**Crystals of space group P3m1: band gap, density and volume per atom**

The unnamed code was used with PBE to calculate the band gap, density and volume per atom of the 8 crystals of space group P3m1 tabulated below.

```
crystal	band gap (eV)	density (g/cm³)	volume per atom (Å³)
PdRu2B4	0.00	8.39	9.9
Mg5O	0.00	1.90	20.0
Al4BSbP2	0.00	2.93	21.4
Al5InAs6	0.92	3.96	24.4
Ga2PtS4	1.55	4.42	24.8
Ga3SbAs2	0.00	5.16	25.8
Mg3CdTe4	1.59	4.13	34.9
Sr2BeTe3	1.48	3.90	40.3
```

As a rule, though not without exception, a larger band gap is accompanied by a larger volume per atom in this set. One counter-example is Al5InAs6, whose band gap of 0.92 eV is larger than the 0.00 eV of Ga3SbAs2. Even so, its volume per atom is smaller, at 24.4 Å³ compared with 25.8 Å³.

PBE usually gives volumes slightly larger than measured, and so densities slightly too low.